# Formation energy, density of states near the Fermi level, volume per atom and degree of spin polarisation near the Fermi level for a set of crystals that contain oxygen

Calculated with PBEsol in VASP 6.6.1, the formation energy, density of states near the Fermi level, volume per atom and degree of spin polarisation near the Fermi level of 6 crystals that contain oxygen are collected in the table below.

| crystal | formation energy (eV/atom) | DOS within 0.2 eV of the Fermi level (states/eV per atom) | volume per atom (Å³) | degree of spin polarisation (%) |
|---|---|---|---|---|
| Sr2FeRuO6 (P4/mmm) | -2.0140 | 0.453 | 11.57 | 22.28 |
| Y2CoNiO6 (P4mm) | -2.1824 | 0.469 | 10.37 | 42.27 |
| SrCaRu2O6 (Fm-3m) | -1.8372 | 0.500 | 11.79 | 9.28 |
| Nd2FeNiO6 (P4/mmm) | -2.2728 | 1.851 | 10.64 | 65.52 |
| Ce2BiO2 (I4/mmm) | -2.6238 | 1.995 | 20.16 | 89.21 |
| AlIn2RuO6 (R-3) | -1.7020 | 0.404 | 10.67 | 95.04 |

Formation energy and density of states near the Fermi level tend to move in opposite directions here, with some exceptions. One exception: SrCaRu2O6 has the higher formation energy (-1.8372 eV/atom against -2.0140 eV/atom for Sr2FeRuO6), yet its density of states near the Fermi level (0.500 states/eV per atom) is higher than that of Sr2FeRuO6 (0.453 states/eV per atom). At the top of the formation energy range sits AlIn2RuO6 with -1.7020 eV/atom. At the bottom is Ce2BiO2 with -2.6238 eV/atom.